We report here the change in volume per atom and distance to the site's neighbours of 10 sulfur-doped crystals. Each value comes from a PBEsol calculation run in VASP.

| crystal | crystal structure | defect | change in volume (%) | mean distance to neighbours (Å) |
|---|---|---|---|---|
| RbKIBr | P4/mmm | S-doped, cell of 32 atoms | -1.65 | 3.329 |
| GaIn3As4 | Amm2 | S-doped, cell of 32 atoms | 0.29 | 2.644 |
| AlGaIn4As2P4 | C222 | S-doped, cell of 24 atoms | 0.18 | 2.621 |
| SrZnPF | P4/nmm | S-doped, cell of 32 atoms | 0.37 | 2.552 |
| K3Li3AsP | R3m | S-doped, cell of 32 atoms | -0.34 | 2.327 |
| Sc4InN5 | R-3m | S-doped, cell of 30 atoms | 3.40 | 2.488 |
| MgSe2O5 | Pbcn | S-doped, cell of 32 atoms | -0.91 | 1.566 |
| Ti2P | P-62m | S-doped, cell of 27 atoms | -0.37 | 2.583 |
| GaIn3P4 | P-43m | S-doped, cell of 32 atoms | 0.94 | 2.584 |
| AlP | wurtzite | S-doped, cell of 36 atoms | -0.27 | 2.425 |

At the upper end of the change in volume per atom column stands S-doped Sc4InN5 with 3.40 %. At the lower end stands S-doped RbKIBr with -1.65 %. No clear connection between the change in volume per atom and the distance to the site's neighbours can be seen in these data.